The table below gives the minimum optical phonon frequency and volume per atom of 6 crystals of three elements. All values were calculated with r2SCAN in VASP.

\begin{tabular}{lrrr}
\hline
crystal & structure & min. optical phonon at Γ (cm⁻¹) & volume per atom (Å³) \\
\hline
NbCoSb & half-Heusler & 194.14 & 17.44 \\
GaInN2 & P-4m2 & 147.50 & 13.42 \\
ThNiSn & half-Heusler & 142.31 & 23.54 \\
Mg2PbN2 & P-3m1 & 54.74 & 14.50 \\
Al2InSb3 & Imm2 & 52.42 & 31.27 \\
In3BN4 & P3m1 & -321.60 & 13.33 \\
\hline
\end{tabular}

The volume per atom does not follow the minimum optical phonon frequency in any clear way here. Read the phonon frequencies in the table with care. A negative value denotes an imaginary frequency, and this tells us that the structure is not stable in this form.